For 13 crystals of space group F222 that contain silicon, the table lists Debye temperature, lattice parameter b and lattice parameter c as calculated at the PET-OMat-S level in UPET.

\begin{tabular}{lrrr}
\hline
crystal & elastic Debye temperature (K) & b (Å) & c (Å) \\
\hline
TiVSi4 & 725 & 8.1225 & 8.4631 \\
VSiGe & 590 & 8.2480 & 8.4759 \\
TiWSi4 & 586 & 8.2645 & 8.5133 \\
VMoSi2Ge2 & 548 & 8.3793 & 8.5782 \\
ScVSi4 & 632 & 8.3585 & 8.6171 \\
TiTaSi4 & 570 & 8.3280 & 8.6231 \\
TiNbSi4 & 661 & 8.3365 & 8.6262 \\
TiWSi2Ge2 & 500 & 8.4109 & 8.6877 \\
TiTaSi2Ge2 & 478 & 8.5546 & 8.7328 \\
HfTiSi4 & 511 & 8.4695 & 8.7466 \\
NbMoSi2Ge2 & 513 & 8.5354 & 8.7697 \\
HfTiSi2Ge2 & 442 & 8.6745 & 8.8644 \\
HfSiGe & 390 & 8.7999 & 9.0451 \\
\hline
\end{tabular}

- Crystals with a higher Debye temperature mostly have a smaller lattice parameter b.
- The tendency does not hold for ScVSi4 and TiWSi4. Although ScVSi4 has the higher Debye temperature, 632 K compared with 586 K, its lattice parameter b of 8.3585 Å is larger than the 8.2645 Å of TiWSi4.
- Down the group, the Debye temperature drops steadily: TiVSi4 725 K, TiNbSi4 661 K, TiTaSi4 570 K.
- The Debye temperature ranges from 390 K for HfSiGe to 725 K for TiVSi4.
- Among the 3 entries that contain hafnium, the Debye temperature averages 448 K. The remaining crystals average 580 K.